Estimated Vickers hardness and elastic constant C11 of crystals that contain phosphorus

For 9 crystals that contain phosphorus I computed the estimated Vickers hardness and elastic constant C11 using PET-OMat-S as implemented in UPET. The values are collected below.

| crystal | estimated Vickers hardness (GPa) | C11 (GPa) |
|---|---|---|
| B2PN (P-4m2) | 29.5 | 475.3 |
| GaInP2 (P3m1) | 5.6 | 116.8 |
| Ga5As4P (I-4) | 6.1 | 108.6 |
| InP (wurtzite) | 4.7 | 102.1 |
| Ga5As4P (R3m) | 6.0 | 122.6 |
| Ga2AsP (P3m1) | 6.3 | 126.4 |
| Al2InSbP2 (I-4m2) | 5.0 | 113.0 |
| Ga3In4AsP6 (R3m) | 5.2 | 111.0 |
| Al2AsP (P3m1) | 6.5 | 139.1 |

There is a tendency for the elastic constant C11 to be higher in crystals whose estimated Vickers hardness is higher, but it does not hold for every pair. Compare Ga5As4P (I-4) with GaInP2: the first has the higher estimated Vickers hardness (6.1 GPa against 5.6 GPa) and still the lower elastic constant C11 (108.6 GPa against 116.8 GPa).